# Computed change in volume per atom and distance to the site's neighbours for point defects in crystals that contain germanium

The 9 point defects in crystals that contain germanium in the table below were calculated with PBE in GPAW, and for each we give the change in volume per atom and distance to the site's neighbours.

```
crystal    crystal structure                      defect  change in volume (%)  mean distance to neighbours (Å)
Si3Ge3SnC                 Cm  Bi-doped, cell of 32 atoms                   1.1                           2.4728
Co4SiGe3                  R3  Sb-doped, cell of 32 atoms                   2.7                           2.7307
Si4Ge                    R3m  Al-doped, cell of 30 atoms                   0.9                           2.4493
Si5Ge6Sn                P3m1  Ga-doped, cell of 36 atoms                   0.2                           2.4714
Si2Ge3Sn                P3m1  Al-doped, cell of 24 atoms                  -2.2                           2.4748
CaBe2Ge2              P4/nmm                      25% Ga                  -0.7                           2.4343
Ge                   diamond                    1.85% As                   0.9                           2.5535
Ti2GeC              P6_3/mmc  Mo-doped, cell of 32 atoms                  -0.4                           2.1336
Si7Ge3                    Cm                    16.7% In                   2.1                           2.5970
```

The change in volume per atom and the distance to the site's neighbours largely go together in this set: a larger change in volume per atom usually comes with a larger distance to the site's neighbours. Compare Al-doped Si4Ge and Al-doped Si2Ge3Sn. Al-doped Si4Ge has the larger change in volume per atom, 0.9 % against -2.2 %, yet the distance to the site's neighbours of Al-doped Si4Ge, at 2.4493 Å, is smaller than the 2.4748 Å of Al-doped Si2Ge3Sn. At the top end of the distance to the site's neighbours values sits Sb-doped Co4SiGe3 with 2.7307 Å. At the bottom end is Mo-doped Ti2GeC with 2.1336 Å.